The table below lists minimum direct gap and effective electron mass for 13 crystals that contain oxygen. These are calculated values, obtained with MS2 using VASP 6.6.1. The atomic positions and cell shapes were taken from a prior r2SCAN relaxation.

| crystal | structure | minimum direct gap (eV) | electron mass (mₑ) |
|---|---|---|---|
| InSbO4 | P3_121 | 2.1 | 0.332 |
| TlSbO3 | R-3 | 1.2 | 0.709 |
| RbSn2Sb3O12 | R-3 | 2.2 | 0.379 |
| InNO4 | P3_121 | 2.6 | 0.317 |
| TaNb2VO10 | Pm | 2.2 | 1.796 |
| RbSn2P3O12 | R-3 | 4.3 | 0.510 |
| RbSn2N3O12 | R-3 | 3.2 | 0.682 |
| LuSbO3 | R-3 | 3.4 | 0.644 |
| Y2O3 | R-3c | 4.8 | 0.486 |
| Ca2ScSbO6 | P4/mmm | 2.1 | 0.369 |
| Al2O3 | R-3c | 6.8 | 0.376 |
| LaTiNO2 | Pmma | 1.1 | 0.483 |
| RbSn2As3O12 | R-3 | 3.1 | 0.403 |

For these crystals, knowing the effective electron mass does not help much in guessing the minimum direct gap. The series RbSn2N3O12 0.682 mₑ, RbSn2P3O12 0.510 mₑ, RbSn2As3O12 0.403 mₑ, RbSn2Sb3O12 0.379 mₑ changes one element down a group, and the effective electron mass decreases each time.

The effective electron mass is largest for TaNb2VO10, with 1.796 mₑ, and smallest for InNO4, with 0.317 mₑ. The effective electron mass is almost identical for Y2O3 (0.486 mₑ) and LaTiNO2 (0.483 mₑ), while the minimum direct gap is quite different: 4.8 eV against 1.1 eV.